We list below the minimum optical phonon frequency, Poisson's ratio and mean nearest-neighbour distance of 16 crystals of space group Cm. None of these numbers is measured: all come from MACE-MPA-0 calculations run in MACE 0.3.16.

| crystal | min. optical phonon at Γ (cm⁻¹) | Poisson's ratio | mean nearest-neighbour distance (Å) |
|---|---|---|---|
| YSc2Al3N6 | 114.8 | 0.3599 | 2.015 |
| HfW3Si5 | 84.8 | 0.2776 | 2.572 |
| GaCd2CuTe4 | 33.0 | 0.3292 | 2.691 |
| TaNb2VC2 | 119.7 | 0.3453 | 2.126 |
| NbGa2SbO8 | 86.7 | 0.3384 | 1.922 |
| Al3InSe6 | 44.9 | 0.3172 | 2.460 |
| GaIn3Sb4 | 37.5 | 0.2968 | 2.775 |
| TiSiN2O | 130.8 | 0.2569 | 1.731 |
| GeSn7 | 34.4 | 0.3237 | 2.765 |
| Co5NiPd | 116.0 | 0.2856 | 2.477 |
| Mg2ZnCdTe4 | 31.7 | 0.3319 | 2.766 |
| GaIn5As5N | 45.2 | 0.3222 | 2.458 |
| MgHgS2 | 27.7 | 0.3512 | 2.501 |
| Mg2MoSiO7 | 112.5 | 0.2928 | 1.779 |
| Si13Ge | 99.3 | 0.2610 | 2.369 |
| Pd3Rh3Bi5Sb | 39.9 | 0.3550 | 2.767 |

The minimum optical phonon frequency is highest for TiSiN2O, at 130.8 cm⁻¹, and lowest for MgHgS2, at 27.7 cm⁻¹. If we compare two crystals, the one with the higher minimum optical phonon frequency will in most cases have the smaller mean nearest-neighbour distance. Pd3Rh3Bi5Sb and MgHgS2 go against this. Although Pd3Rh3Bi5Sb has the higher minimum optical phonon frequency of the two (39.9 cm⁻¹ and 27.7 cm⁻¹), its mean nearest-neighbour distance of 2.767 Å is larger than the 2.501 Å of MgHgS2. The 3 crystals that contain oxygen have a mean minimum optical phonon frequency of 110.0 cm⁻¹, the others one of 63.8 cm⁻¹.